### Computed effective electron mass, effective hole mass and minimum direct gap across crystals that contain lead

Collected here are the effective electron mass, effective hole mass and minimum direct gap of 9 crystals that contain lead, as obtained from r2SCAN calculations in VASP 6.6.1. The crystal structures had been relaxed beforehand with rev-vdW-DF2. The mean atomic mass follows from the chemical formula alone and is not a result of the calculations.

| crystal | structure | electron mass (mₑ) | mean atomic mass (u) | hole mass (mₑ) | minimum direct gap (eV) |
|---|---|---|---|---|---|
| Ti2GePbO6 | P4mm | 1.100 | 47.2 | 0.60 | 2.8 |
| MgPbO2 | Amm2 | 0.414 | 65.9 | 0.76 | 1.5 |
| BePbSeS | P6_3mc | 0.360 | 81.8 | 0.37 | 1.9 |
| ZnPbSeS | P6_3mc | 0.315 | 95.9 | 0.53 | 1.7 |
| MgPbI4 | R-3m | 0.744 | 123.2 | 0.95 | 2.2 |
| HgPbSeS | P6_3mc | 0.252 | 129.7 | 1.43 | 1.1 |
| Pb4TeSeS2 | Pmm2 | 0.288 | 137.4 | 0.26 | 0.6 |
| Sn2Pb2Te3Se | Pm | 0.193 | 139.2 | 0.22 | 0.7 |
| PbTe | Cmcm | 0.205 | 167.4 | 0.18 | 1.3 |

On the whole, a higher mean atomic mass goes with a smaller effective electron mass in this table. Compared with BePbSeS, MgPbI4 has the higher mean atomic mass (123.2 u against 81.8 u). Even so, its effective electron mass is larger: 0.744 mₑ against 0.360 mₑ. Ti2GePbO6 has the largest effective electron mass in the table, 1.100 mₑ, and Sn2Pb2Te3Se the smallest effective electron mass, 0.193 mₑ. A mean effective electron mass of 0.282 mₑ is found for the 5 crystals that contain selenium, compared with 0.616 mₑ for the others.